# Calculated minimum optical phonon frequency, maximum atomic spin moment and degree of spin polarisation near the Fermi level of crystals with the half-Heusler structure

For 9 crystals with the half-Heusler structure, the minimum optical phonon frequency, maximum atomic spin moment and degree of spin polarisation near the Fermi level come from calculations with PBE in CP2K. The table collects them. The calculations do not give the mean atomic mass. It is derived from the formula of each crystal.

\begin{tabular}{lrrrr}
\hline
crystal & min. optical phonon at Γ (cm⁻¹) & max. spin moment of an atom (μB) & degree of spin polarisation (\%) & mean atomic mass (u) \\
\hline
MnCuSb & 137.29 & 4.542 & 13.3 & 80.08 \\
MnAuSn & 140.03 & 4.444 & 27.1 & 123.54 \\
MnPdSb & 147.76 & 4.440 & 39.5 & 94.37 \\
MnPtAs & 163.74 & 4.259 & 63.1 & 108.31 \\
MnGaPt & 153.64 & 4.217 & 49.4 & 106.58 \\
MnAuSi & 199.39 & 4.213 & 84.2 & 93.33 \\
MnPtP & 206.40 & 4.157 & 90.5 & 93.66 \\
MnNiSb & 171.18 & 4.100 & 76.0 & 78.46 \\
VNiSi & 271.30 & 1.001 & 87.4 & 45.91 \\
\hline
\end{tabular}

The minimum optical phonon frequency is highest for VNiSi (271.30 cm⁻¹) and lowest for MnCuSb (137.29 cm⁻¹). As a tendency, the minimum optical phonon frequency is higher in crystals whose degree of spin polarisation near the Fermi level is higher. MnPtP and VNiSi break the tendency. With 90.5 %, MnPtP has a higher degree of spin polarisation near the Fermi level than VNiSi, which has 87.4 %. Yet the minimum optical phonon frequency of MnPtP, 206.40 cm⁻¹, is lower than that of VNiSi, 271.30 cm⁻¹. The mean minimum optical phonon frequency is 152.08 cm⁻¹ for the 3 crystals that contain antimony, and 189.08 cm⁻¹ for the others.